The following table contains the change in volume per atom, substitution energy, distance to the site's neighbours and maximum gap near the Fermi level of 9 point defects in crystals that contain aluminium. All values are calculated, using LDA in CP2K 2026.2.

| crystal | crystal structure | defect | change in volume (%) | substitution energy (eV) | mean distance to neighbours (Å) | max. gap near the Fermi level (eV) |
|---|---|---|---|---|---|---|
| ScAlGa2N4 | P-42m | Y-doped, cell of 32 atoms | 1.62 | 1.05 | 2.160 | 2.3 |
| AlGaInP3 | P3m1 | Hg-doped, cell of 36 atoms | 0.82 | 2.09 | 2.496 | 0.8 |
| Al2SbAs | C222 | Ga-doped, cell of 24 atoms | -0.08 | 0.24 | 2.540 | 1.1 |
| Al5InN6 | Cm | Ga-doped, cell of 24 atoms | 0.77 | 1.84 | 1.967 | 2.6 |
| AlInP2 | R3m | Sn-doped, cell of 28 atoms | -0.13 | 1.14 | 2.499 | 1.2 |
| AlAgTe2 | I-42d | Ga-doped, cell of 32 atoms | 0.02 | 0.40 | 2.622 | 1.0 |
| Al3InO6 | R3 | Ge-doped, cell of 40 atoms | 1.50 | 5.94 | 1.900 | 3.3 |
| Al2CdSe4 | I4_1/amd | Hg-doped, cell of 28 atoms | 0.15 | 0.66 | 2.592 | 1.1 |
| AlGa4P5 | R3m | Si-doped, cell of 30 atoms | 0.69 | 2.35 | 2.370 | 1.2 |

The maximum gap near the Fermi level ranges from 0.8 eV for Hg-doped AlGaInP3 to 3.3 eV for Ge-doped Al3InO6. Crystals with a larger distance to the site's neighbours tend to have a smaller maximum gap near the Fermi level. Hg-doped Al2CdSe4 and Hg-doped AlGaInP3 run against this tendency. Hg-doped Al2CdSe4 has the larger distance to the site's neighbours of the two (2.592 Å against 2.496 Å), yet its maximum gap near the Fermi level is larger (1.1 eV against 0.8 eV). The 3 crystals that contain phosphorus have a mean maximum gap near the Fermi level of 1.1 eV, the remaining ones a mean of 1.9 eV. For the defect energies, the defects are neutral and atoms are exchanged with the pure elements.